Crystals of three elements, with calculated maximum instantaneous d-shell moment, maximum lasting d-shell moment and band gap

The table below gives maximum instantaneous d-shell moment, maximum lasting d-shell moment and band gap for 16 crystals of three elements, calculated with PBEsol+DMFT using w2dynamics. The crystal structures were relaxed beforehand with a different method, HSE06. DMFT describes the paramagnet at 600 K. No calculation went into the mean atomic mass. It is derived from the formula of each crystal.

\begin{tabular}{lrrrrr}
\hline
crystal & structure & max. instantaneous moment of a d shell (μB) & mean atomic mass (u) & max. lasting moment of a d shell (μB) & band gap (eV) \\
\hline
AlCuO2 & P6\_3/mmc & 0.36 & 30.6 & 0.00 & 4.1 \\
V2CuO6 & P-1 & 0.93 & 29.0 & 0.80 & 2.2 \\
RhSbSe & P2\_13 & 1.15 & 101.2 & 0.01 & 0.9 \\
TiZnO3 & R3c & 1.17 & 32.2 & 0.03 & 4.0 \\
NbAlO4 & C2/m & 1.37 & 30.6 & 0.00 & 4.9 \\
LiVO3 & R-3 & 1.46 & 21.2 & 0.02 & 3.3 \\
V2Zn2O7 & C2/m & 1.47 & 31.3 & 0.00 & 2.7 \\
NbCuN2 & R-3m & 1.48 & 46.1 & 0.00 & 0.7 \\
Ag2MoO4 & spinel & 1.57 & 53.7 & 0.06 & 2.1 \\
NbCoGe & half-Heusler & 1.72 & 74.8 & 0.04 & 1.0 \\
Li3VTe4 & P-43m & 1.78 & 72.8 & 0.00 & 0.9 \\
CoSnO3 & R-3 & 2.91 & 45.1 & 2.89 & 2.5 \\
Mg4VO5 & I4/m & 2.99 & 22.8 & 2.92 & 3.2 \\
MnWO4 & P2/c & 4.83 & 50.5 & 4.82 & 2.9 \\
MnCdTe2 & P-4m2 & 4.85 & 105.6 & 4.83 & 1.5 \\
MnCd3Te4 & P-43m & 4.85 & 112.8 & 4.83 & 1.3 \\
\hline
\end{tabular}

The 3 crystals that contain manganese have a mean maximum lasting d-shell moment of 4.83 μB. The others have a mean of 0.52 μB. As a rule, the maximum instantaneous d-shell moment is larger where the maximum lasting d-shell moment is larger. This is a tendency, not a strict law. V2CuO6 and Li3VTe4 are an example where the tendency fails: the maximum lasting d-shell moment of V2CuO6 is larger (0.80 μB against 0.00 μB), and still its maximum instantaneous d-shell moment, 0.93 μB, is smaller than the 1.78 μB found for Li3VTe4.